In this example, SIESTA and LDA were used to calculate the effective electron mass, minimum direct gap and effective hole mass for 9 crystals of four elements, and the results are collected in the table below. For the geometry, the structures were taken as relaxed earlier with r2SCAN. Unlike the other columns, the mean atomic mass comes from the formula alone, not from the calculations.

```
crystal             electron mass (mₑ)  minimum direct gap (eV)  hole mass (mₑ)  mean atomic mass (u)
SrCaC2O6 (Pmc2_1)                 1.09                    4.686             3.8                 24.77
Mg2TiSiO6 (R3)                    2.04                    3.433             1.6                 22.06
Sr2ScNbO6 (P4/mmm)                0.41                    0.856             1.5                 40.91
ZrAl2PbO6 (R32)                   1.35                    2.772             1.2                 44.84
Sc2ZnGeO6 (P-6m2)                 0.48                    0.464             1.0                 32.39
BaZrAl2O6 (R32)                   1.69                    3.043             1.0                 37.85
Zr2HfPb3O9 (P3m1)                 0.36                    2.986             0.9                 75.10
TaNbH2O6 (R-3)                    0.52                    2.572             0.8                 37.19
Zn4TeSe2S (P3m1)                  0.10                    0.368             0.2                 72.39
```

Next, compare minimum direct gap and effective electron mass. In this table, a larger minimum direct gap usually goes along with a larger effective electron mass. Exceptions do occur, such as SrCaC2O6 compared with BaZrAl2O6. With 4.686 eV against 3.043 eV, SrCaC2O6 has the larger minimum direct gap, but its effective electron mass (1.09 mₑ) is smaller than that of BaZrAl2O6 (1.69 mₑ). Compare BaZrAl2O6 and Zr2HfPb3O9: their minimum direct gap is nearly the same (3.043 eV and 2.986 eV), but their effective electron mass differs clearly (1.69 mₑ and 0.36 mₑ). Among these crystals, Mg2TiSiO6 has the largest effective electron mass (2.04 mₑ). The smallest value, 0.10 mₑ, is found for Zn4TeSe2S.